For 7 crystals of space group P6_3mc that contain selenium, the band gaps were calculated with PBE using GPAW 26.7.0, and the results are collected in the table. The crystal structures had been relaxed beforehand with r2SCAN. The mean atomic mass was taken from the chemical formula and was not calculated.

\begin{tabular}{lrr}
\hline
crystal & mean atomic mass (u) & band gap (eV) \\
\hline
MgPbSe2 & 97.36 & 1.28 \\
Zn3TeSe2 & 80.28 & 0.61 \\
Hg3TeSe2 & 147.89 & 0.00 \\
Cd3TeSe2 & 103.80 & 0.18 \\
CsTaSe3 & 110.15 & 0.15 \\
Na6ZnSe4 & 47.20 & 1.73 \\
Mg3TeSe2 & 59.74 & 1.64 \\
\hline
\end{tabular}

Of the crystals in the table, Na6ZnSe4 had the largest band gap, at 1.73 eV, and Hg3TeSe2 the smallest band gap, at 0.00 eV. On the whole, the band gap was smaller where the mean atomic mass was higher, although the tendency was not strict. Comparing MgPbSe2 with Zn3TeSe2 went against the tendency: the mean atomic mass of MgPbSe2 was higher (97.36 u against 80.28 u), yet its band gap was larger (1.28 eV against 0.61 eV). Along the series Zn3TeSe2 0.61 eV, Cd3TeSe2 0.18 eV, Hg3TeSe2 0.00 eV, in which one element moved down its group while the rest stayed the same, every step lowered the band gap.